## Calculated maximum shift of a host atom, outward shift of the neighbours and defect formation energy: gallium vacancies

In MACE 0.3.16, we ran MACE-MPA-0 calculations on 8 gallium vacancies. The table holds the resulting maximum shift of a host atom, outward shift of the neighbours and defect formation energy.

| crystal | crystal structure | defect | max. shift of a host atom (Å) | mean outward shift of neighbours (Å) | defect formation energy (eV) |
|---|---|---|---|---|---|
| GaAgO2 | R-3m | Ga vacancy, cell of 27 atoms | 0.2 | 0.2 | 7.5 |
| ScGa3O6 | Cm | Ga vacancy (site 2 of 3), cell of 29 atoms | 0.5 | 0.2 | 8.1 |
| Ga5CuSe8 | P-42m | Ga vacancy (site 2 of 2), cell of 27 atoms | 0.1 | 0.1 | 2.7 |
| ScAl2GaP4 | P4/mmm | Ga vacancy, +3% biaxial strain in the (001) plane, cell of 31 atoms | 0.2 | 0.1 | 2.0 |
| GaIn2P3 | P3m1 | Ga vacancy, +0.5% biaxial strain in the (0001) plane, cell of 23 atoms | 0.2 | -0.1 | 2.9 |
| LaGa2 | Cmmm | Ga vacancy, −2.4% biaxial strain in the (11-20) plane, cell of 23 atoms | 0.3 | -0.2 | 1.5 |
| Al3Ga4As7 | R3m | Ga vacancy (site 3 of 4), cell of 41 atoms | 0.2 | -0.2 | 2.8 |
| GaBP2 | P3m1 | Ga vacancy (site 2 of 2), cell of 31 atoms | 0.4 | -0.3 | 1.0 |

The maximum shift of a host atom ranges from 0.1 Å for the Ga vacancy in Ga5CuSe8 to 0.5 Å for the Ga vacancy in ScGa3O6. In this table, the outward shift of the neighbours and the maximum shift of a host atom show no clear relation. All defects here carry no charge. Their energies refer to atoms exchanged with the pure elements.